### Films with (001) faces: work function and mean nearest-neighbour distance

The table lists work function and mean nearest-neighbour distance for 8 films with (001) faces, calculated with PBEsol in VASP.

| crystal | crystal structure | film | work function (eV) | mean nearest-neighbour distance (Å) |
|---|---|---|---|---|
| Ir2SiO6(001) | – | 10 Å, Si at the surface | 6.8 | 1.79 |
| PdSe2(001) | Pa-3 | 12.4 Å | 4.9 | 2.46 |
| WMo2(001) | Fmmm | 20.0 Å | 4.7 | 2.68 |
| Ni2Si(001) | Pnma | 10.5 Å | 4.6 | 2.29 |
| Al7Ni2Rh2(001) | – | 9 Å, Ni at the surface | 4.5 | 2.37 |
| AuSn2(001) | I4/mmm | 19.4 Å | 4.4 | 2.97 |
| AlNi3Ge2(001) | – | 9 Å, Al at the surface | 4.1 | 2.32 |
| Fe2CoO3(001) | – | 13 Å, Fe at the surface | 4.0 | 2.07 |

The work function is largest for Ir2SiO6(001) at 6.8 eV and smallest for Fe2CoO3(001) at 4.0 eV. In this set, mean nearest-neighbour distance shows no clear dependence on work function.